Mean nearest-neighbour distance and minimum optical phonon frequency across crystals that contain oxygen

Table of mean nearest-neighbour distance and minimum optical phonon frequency for 15 crystals that contain oxygen. The calculations were done in MACE with MACE-MPA-0.

| crystal | structure | mean nearest-neighbour distance (Å) | min. optical phonon at Γ (cm⁻¹) |
|---|---|---|---|
| CsKH4SO5 | Cm | 1.487 | 49 |
| Li2MgC2O6 | R-3 | 1.496 | 113 |
| AlAuO2 | P3m1 | 1.904 | -35 |
| K3As5O9 | P31m | 1.935 | 52 |
| MnCd2SiO6 | Fm-3m | 1.972 | -280 |
| CoCuIr4O8 | F-43m | 2.042 | 64 |
| CaZrIn2O6 | R32 | 2.092 | -280 |
| TiBiO3 | cubic perovskite | 2.146 | -189 |
| LiScNb2O6 | P4/mmm | 2.148 | -290 |
| BaTiPb2O6 | P4mm | 2.151 | -74 |
| ZrNbO4 | R-3m | 2.189 | 98 |
| KNb2BiO6 | Fm-3m | 2.209 | -132 |
| Zr2ZnPbO6 | P4/mmm | 2.254 | -241 |
| La4LuYO9 | Cm | 2.301 | 38 |
| Ca2ZnO3 | P-3m1 | 2.312 | 87 |

The mean nearest-neighbour distance runs from 1.487 Å for CsKH4SO5 up to 2.312 Å for Ca2ZnO3. In this table, minimum optical phonon frequency and mean nearest-neighbour distance don't show any clear relation. If a frequency in this table is negative, read it as imaginary. An imaginary frequency means the structure, in this form, is not stable.